## Calculated defect formation energy and outward shift of the neighbours for point defects in crystals that contain molybdenum

For 17 point defects in crystals that contain molybdenum, the table reports the defect formation energy and outward shift of the neighbours. These are calculated values: Quantum ESPRESSO was used with PBE throughout.

| crystal | crystal structure | defect | defect formation energy (eV) | mean outward shift of neighbours (Å) |
|---|---|---|---|---|
| WMoO6 | P4cc | O vacancy (next to 1 W), cell of 31 atoms | 2.559 | 0.651 |
| TaWMoN3 | P3m1 | Ta vacancy, cell of 23 atoms | 0.630 | 0.077 |
| HfTi2MoC4 | P2/m | Hf-on-Mo antisite, cell of 32 atoms | -1.581 | 0.050 |
| MoS2 | – | S-on-Mo antisite, sheet, cell of 36 atoms | 4.031 | 0.042 |
| Mo3B2 | P4/mbm | B vacancy, cell of 29 atoms | 1.439 | 0.027 |
| TiMoC2 | R-3m | Ti vacancy, cell of 27 atoms | 5.253 | 0.022 |
| TaMoN2 | P-3m1 | N vacancy, cell of 35 atoms | 2.460 | 0.012 |
| CoMoSi | half-Heusler | Si-on-Mo antisite, cell of 24 atoms | -1.317 | 0.011 |
| NbMoCN | P3m1 | N-on-C antisite, cell of 36 atoms | -0.651 | 0.009 |
| Ta2Mo2CN3 | P3m1 | Mo-on-Ta antisite (next to 6 N), cell of 32 atoms | 0.975 | -0.007 |
| W2MoS6 | – | S vacancy (next to 2 Mo and 1 W), sheet, cell of 26 atoms | 2.784 | -0.014 |
| ZrMo2 | cubic Laves | Mo-on-Zr antisite, cell of 24 atoms | 1.821 | -0.019 |
| WMoN2 | P3m1 | N vacancy (site 4 of 4), cell of 31 atoms | 1.325 | -0.021 |
| ZrMoSi | Fmmm | Si vacancy, cell of 23 atoms | 3.158 | -0.028 |
| Mo3Si | Pm-3n | Si vacancy, cell of 31 atoms | 3.449 | -0.028 |
| RuMo | WC type | Mo vacancy, cell of 35 atoms | 2.606 | -0.031 |
| W2MoSi6 | C222 | Si vacancy (next to 3 Mo, 5 Si and 2 W), cell of 35 atoms | 0.989 | -0.057 |

The outward shift of the neighbours ranges from -0.057 Å for the Si vacancy in W2MoSi6 to 0.651 Å for the O vacancy in WMoO6. Knowing the outward shift of the neighbours of a crystal in this set does not tell you much about its defect formation energy.

For all defects, the charge is zero and the energy is based on exchanging atoms with the pure elements.